### Crystals that contain tin: mean nearest-neighbour distance and formation energy

For 9 crystals that contain tin the table gives mean nearest-neighbour distance and formation energy. The numbers were calculated with MACE-MPA-0, run in MACE. No calculation is needed for the mean atomic mass, since the formula fixes it.

```
crystal,structure,mean nearest-neighbour distance (Å),mean atomic mass (u),formation energy (eV/atom)
KZrTiSnO6,Cm,2.02,39.3,-2.52
MgSn2O5,Cmcm,2.03,42.7,-2.06
GeSnO4,Pmn2_1,1.96,42.6,-1.76
Cs2Sn2Br3Cl3,P-4m2,3.09,84.9,-1.48
SnPbSb2Cl2O4,Amm2,2.41,70.4,-1.43
TiSnS2O2,Cmmm,2.20,43.8,-1.39
TiSnS4,Imma,2.48,49.1,-0.80
Ge4SnSe5,R-3m,2.85,80.4,-0.26
MnFe5Ge2Sn2,Cm,2.55,71.7,-0.02
```

As the formation energy goes up, the mean atomic mass mostly goes up with it. The trend fails for TiSnS4 and Cs2Sn2Br3Cl3. TiSnS4 leads in formation energy, -0.80 eV/atom to -1.48 eV/atom, and yet its mean atomic mass of 49.1 u is lower than the 84.9 u of Cs2Sn2Br3Cl3.

MnFe5Ge2Sn2 has the highest formation energy in the table, -0.02 eV/atom, while KZrTiSnO6 has the lowest, -2.52 eV/atom. Averaged over the 5 crystals that contain oxygen, the formation energy is -1.83 eV/atom, against -0.64 eV/atom for the rest.